Here we collect the formation energy, mean nearest-neighbour distance and Young's modulus of 7 crystals that contain ruthenium. The values come from calculations with PET-OMat-S, run in UPET 0.3.1. The column for mean atomic mass does not come from the calculations. It is taken from the formula.

| crystal | formation energy (eV/atom) | mean nearest-neighbour distance (Å) | mean atomic mass (u) | Young's modulus (GPa) |
|---|---|---|---|---|
| GdGa8Ru4 (I4/mmm) | -0.3373 | 2.65 | 86.1 | 149.9 |
| Al3PtRu2 (P4/mmm) | -0.8171 | 2.59 | 79.7 | 240.2 |
| CoCu2Ru (P3m1) | 0.1592 | 2.53 | 71.8 | 197.8 |
| Al4Co2RhRu (I4/mmm) | -0.7446 | 2.52 | 53.7 | 281.4 |
| Co4Ni2Ru (Cm) | 0.0806 | 2.47 | 64.9 | 244.9 |
| CrRu3Si4 (R3) | -0.5201 | 2.38 | 58.4 | 240.2 |
| CoRu5Si2Ge (Amm2) | -0.1993 | 2.36 | 77.0 | 233.9 |

The Young's modulus is highest for Al4Co2RhRu, at 281.4 GPa. It is lowest for GdGa8Ru4, at 149.9 GPa. In most cases, a higher Young's modulus comes with a lower mean atomic mass. Al3PtRu2 and CoCu2Ru break the pattern. The Young's modulus is 240.2 GPa for Al3PtRu2 and 197.8 GPa for CoCu2Ru. The mean atomic mass is 79.7 u for Al3PtRu2 and 71.8 u for CoCu2Ru, so that of Al3PtRu2 is higher.